Table of lattice parameter a, band gap and formation energy for crystals of space group I-42m that contain tellurium

Here we give the lattice parameter a, band gap and formation energy of 11 crystals of space group I-42m that contain tellurium. The values come from AM05 calculations in SIESTA.

```
crystal	a (Å)	band gap (eV)	formation energy (eV/atom)
CdCu2PbTe4	6.322	0.0	-0.03
AlCd2AgTe4	6.406	1.0	-0.27
CdCu2SnTe4	6.274	0.0	-0.08
LiAlCd2Te4	6.454	1.7	-0.50
NaAlCd2Te4	6.746	1.3	-0.47
Mg2GaAgTe4	6.406	1.2	-0.48
AlCd2CuTe4	6.225	0.9	-0.25
GaIn3Te4	8.446	0.0	-0.28
TiCdCu2Te4	6.151	0.3	-0.15
AlCd2AuTe4	6.360	0.5	-0.21
Al3GaTe4	8.055	0.0	-0.08
```

In the series AlCd2CuTe4 0.9 eV, AlCd2AgTe4 1.0 eV, AlCd2AuTe4 0.5 eV, one element moves down its group. The band gap does not change in one direction. The band gap and the formation energy tend to move in opposite ways. A larger band gap usually comes with a lower formation energy. GaIn3Te4 and AlCd2AuTe4 are a counterexample. With 0.5 eV against 0.0 eV, AlCd2AuTe4 has the larger band gap. But its formation energy is higher: -0.21 eV/atom, against -0.28 eV/atom for GaIn3Te4. Split the table in two. The 6 crystals that contain aluminium have a mean band gap of 0.9 eV. The remaining ones average 0.3 eV.